## Poisson's ratio, shear modulus and transverse speed of sound in crystals that contain silver

The values in the following table are the Poisson's ratio, shear modulus and transverse speed of sound of 16 crystals that contain silver. I obtained them from PBEsol calculations carried out in the unnamed plane-wave code.

```json
[
  {"crystal": "AlGa2Ag3S6", "structure": "P31m", "Poisson's ratio": 0.34, "shear modulus (GPa)": 30, "transverse speed of sound (km/s)": 2.39},
  {"crystal": "TiAlAg", "structure": "I4mm", "Poisson's ratio": 0.28, "shear modulus (GPa)": 62, "transverse speed of sound (km/s)": 3.14},
  {"crystal": "TaAgO3", "structure": "R-3c", "Poisson's ratio": 0.34, "shear modulus (GPa)": 72, "transverse speed of sound (km/s)": 2.78},
  {"crystal": "TaNbAg2O6", "structure": "R3", "Poisson's ratio": 0.39, "shear modulus (GPa)": 41, "transverse speed of sound (km/s)": 2.24},
  {"crystal": "AlAgS2", "structure": "P3m1", "Poisson's ratio": 0.32, "shear modulus (GPa)": 36, "transverse speed of sound (km/s)": 2.78},
  {"crystal": "Ag3Pt", "structure": "Cu3Au type", "Poisson's ratio": 0.38, "shear modulus (GPa)": 41, "transverse speed of sound (km/s)": 1.74},
  {"crystal": "Ag2PtIr", "structure": "P4/mmm", "Poisson's ratio": 0.39, "shear modulus (GPa)": 50, "transverse speed of sound (km/s)": 1.76},
  {"crystal": "In5Ag2", "structure": "C2/m", "Poisson's ratio": 0.46, "shear modulus (GPa)": 5, "transverse speed of sound (km/s)": 0.77},
  {"crystal": "Zr4Ti4Cu3Ag", "structure": "I4mm", "Poisson's ratio": 0.35, "shear modulus (GPa)": 41, "transverse speed of sound (km/s)": 2.44},
  {"crystal": "Al3NiAg2", "structure": "P4/mmm", "Poisson's ratio": 0.35, "shear modulus (GPa)": 40, "transverse speed of sound (km/s)": 2.44},
  {"crystal": "CdCuAgSiS4", "structure": "I-4", "Poisson's ratio": 0.36, "shear modulus (GPa)": 24, "transverse speed of sound (km/s)": 2.29},
  {"crystal": "CuAgHgSnSe4", "structure": "I-4", "Poisson's ratio": 0.37, "shear modulus (GPa)": 17, "transverse speed of sound (km/s)": 1.61},
  {"crystal": "ZnAg2SnSe3S", "structure": "Cm", "Poisson's ratio": 0.37, "shear modulus (GPa)": 17, "transverse speed of sound (km/s)": 1.72},
  {"crystal": "Ti4Al5Ag", "structure": "P4/mmm", "Poisson's ratio": 0.28, "shear modulus (GPa)": 61, "transverse speed of sound (km/s)": 3.66},
  {"crystal": "In4NiAg", "structure": "P4/mmm", "Poisson's ratio": 0.34, "shear modulus (GPa)": 28, "transverse speed of sound (km/s)": 1.85},
  {"crystal": "NaGa2AgTe4", "structure": "I-4", "Poisson's ratio": 0.40, "shear modulus (GPa)": 8, "transverse speed of sound (km/s)": 1.26}
]
```

The shear modulus ranges from 5 GPa for In5Ag2 to 72 GPa for TaAgO3. On the whole, the transverse speed of sound is higher where the shear modulus is higher.

Ag2PtIr has a higher shear modulus than AlAgS2 (50 GPa against 36 GPa), yet its transverse speed of sound is lower: 1.76 km/s against 2.78 km/s. A mean shear modulus of 55 GPa for the 3 crystals that contain titanium stands against a mean of 31 GPa for all others.